Young's modulus, density and transverse speed of sound of crystals that contain niobium

Below are Young's modulus, density and transverse speed of sound of 8 crystals that contain niobium. None of the values is measured. They were computed in Quantum ESPRESSO with LDA. The formula determines the mean atomic mass. No calculation was involved.

```
crystal,structure,Young's modulus (GPa),mean atomic mass (u),density (g/cm³),transverse speed of sound (km/s)
KNbO3,R3m,164.2,36.0,4.8,3.57
Nb6IrSn,Pm-3,227.6,108.5,10.6,2.85
BaNbO3,cubic perovskite,268.9,55.6,7.0,3.89
Ba2TiNbO6,Fm-3m,287.2,51.1,6.6,4.15
NbAlO4,C2/c,289.1,30.6,5.5,4.46
NbP,WC type,306.7,61.9,6.7,4.27
NbN,WC type,579.3,53.5,8.5,5.28
NbN,I4_1md,623.9,53.5,8.5,5.53
```

The trend is positive. A higher Young's modulus usually comes with a higher transverse speed of sound. Not every pair fits. For Nb6IrSn, the Young's modulus is 227.6 GPa, higher than the 164.2 GPa of KNbO3. Its transverse speed of sound of 2.85 km/s is lower than the 3.57 km/s of KNbO3. The highest transverse speed of sound belongs to NbN (I4_1md), at 5.53 km/s. The lowest belongs to Nb6IrSn, at 2.85 km/s.